## Calculated values for point defects in crystals that contain aluminium, change in volume per atom, distance to the site's neighbours and substitution energy

The following table gives calculated change in volume per atom, distance to the site's neighbours and substitution energy for 14 point defects in crystals that contain aluminium. The calculations used PET-OMAD-S and were carried out in UPET 0.3.1.

```
crystal	crystal structure	defect	change in volume (%)	mean distance to neighbours (Å)	substitution energy (eV)
AlGa2As3	C222	Si-doped, cell of 24 atoms	0.180	2.3996	1.417
Li5AlAgSn	R3m	Pb-doped, cell of 32 atoms	3.515	3.0906	0.528
GaAlP2	P-4m2	Ge-doped, cell of 32 atoms	-0.168	2.3477	1.027
Al4CuPt	I422	In-doped, cell of 24 atoms	1.772	3.0439	0.561
TaAl3	Cmmm	Nb-doped, cell of 36 atoms	0.071	2.8384	-0.254
AlIr	CsCl type	Sn-doped, cell of 32 atoms	1.889	2.6530	2.579
MgAlAu2	P6_3/mmc	Zn-doped, cell of 32 atoms	-0.005	2.6474	0.402
Al5GaSb6	Pm	Mg-doped, cell of 24 atoms	1.264	2.7441	0.280
AlRe3	Cmcm	C-doped, cell of 24 atoms	-4.229	2.5276	2.957
La3Al11	Immm	Sn-doped, cell of 28 atoms	1.347	3.1201	-0.283
Al2SbAs	R3m	P-doped, cell of 28 atoms	-2.735	2.3881	-0.986
ZnAl4Pd	R-3m	Ga-doped, cell of 24 atoms	0.717	2.6323	-0.108
Al4AsP3	Amm2	Sn-doped, cell of 32 atoms	1.194	2.5307	1.054
TiNbAlC	P-6m2	Cd-doped, cell of 32 atoms	0.972	2.9872	1.105
```

The change in volume per atom spans a range from -4.229 % for C-doped AlRe3 up to 3.515 % for Pb-doped Li5AlAgSn. In most rows, a larger distance to the site's neighbours is paired with a larger change in volume per atom. Treat this as a tendency, not a rule. A counterexample: Nb-doped TaAl3 (distance to the site's neighbours 2.8384 Å, change in volume per atom 0.071 %) and Sn-doped Al4AsP3 (distance to the site's neighbours 2.5307 Å, change in volume per atom 1.194 %). The distance to the site's neighbours of Nb-doped TaAl3 is larger, yet its change in volume per atom is smaller. A second exception is Cd-doped TiNbAlC, which has a larger distance to the site's neighbours than Sn-doped AlIr (2.9872 Å against 2.6530 Å), yet its change in volume per atom is smaller than that of Sn-doped AlIr (0.972 % against 1.889 %). Although the distance to the site's neighbours of C-doped AlRe3 (2.5276 Å) almost matches that of Sn-doped Al4AsP3 (2.5307 Å), the change in volume per atom does not: -4.229 % against 1.194 %.

We consider neutral defects only, and the energies assume atoms are exchanged with the pure elements.